Listed below are 8 crystals that contain potassium together with their mean nearest-neighbour distance and band gap. The values come from PBEsol calculations performed in GPAW 26.7.0.

| crystal | structure | mean nearest-neighbour distance (Å) | band gap (eV) |
|---|---|---|---|
| KLiZnS2 | I-4m2 | 2.57 | 2.49 |
| KNaO | half-Heusler | 2.60 | 1.80 |
| KYSn2O6 | I-42m | 2.14 | 1.80 |
| K2VAgS4 | Fddd | 2.47 | 1.24 |
| K2GeAs2 | Ibam | 2.82 | 0.81 |
| K4NaCuSb2 | R-3m | 3.11 | 0.49 |
| KNbSe3 | cubic perovskite | 2.74 | 0.00 |
| KLaIrO4 | I4mm | 2.10 | 0.00 |

The mean nearest-neighbour distances range from 2.10 Å for KLaIrO4 to 3.11 Å for K4NaCuSb2. Comparing the mean nearest-neighbour distance with the band gap across the table reveals no consistent pattern. KYSn2O6 and KLaIrO4 have nearly the same mean nearest-neighbour distance (2.14 Å and 2.10 Å) but clearly different band gaps (1.80 eV and 0.00 eV).